This table contains 13 point defects in crystals that contain calcium and their maximum gap near the Fermi level and defect formation energy, each calculated with PBEsol in Quantum ESPRESSO.

```
crystal    crystal structure                                                                defect  max. gap near the Fermi level (eV)  defect formation energy (eV)
CaMgO4                P2_1/c                                   Ca-on-Mg antisite, cell of 24 atoms                               3.302                          -0.4
CaV2O6                  C2/m                                      H interstitial, cell of 28 atoms                               2.595                           0.0
CaMg2Bi2               P-3m1                                      H interstitial, cell of 31 atoms                               0.536                           1.1
Ca3PI3                I4_132                                     Cu interstitial, cell of 29 atoms                               1.565                           1.9
CaSeO4                P6_222                                      O interstitial, cell of 37 atoms                               2.271                           2.0
Ca2ZnN2               I4/mmm                                     Ca interstitial, cell of 26 atoms                               0.379                           2.4
CaCdF4                  R-3m                                     Cd interstitial, cell of 25 atoms                               2.851                           3.1
CaTi2PbO6               P4mm                                   Pb-on-Ca antisite, cell of 40 atoms                               1.950                           4.0
CaMg2I6                    –                                   Mg vacancy, sheet, cell of 26 atoms                               1.803                           4.6
CaPbF4                  R-3m  Pb vacancy, −1% biaxial strain in the (0001) plane, cell of 23 atoms                               3.329                           5.0
CaMgZnO3                P3m1                   O vacancy (next to 3 Mg and 1 Zn), cell of 23 atoms                               1.154                           5.2
CaMgO2                  R-3m                                           O vacancy, cell of 27 atoms                               2.298                           6.8
CaSO4                 P6_222                                           S vacancy, cell of 35 atoms                               2.714                           9.3
```

The defect formation energy ranges from -0.4 eV for the Ca-on-Mg antisite in CaMgO4 to 9.3 eV for the S vacancy in CaSO4. The maximum gap near the Fermi level varies without clear dependence on the defect formation energy in this table. Defect energies are for neutral defects, with atoms exchanged with the pure elements.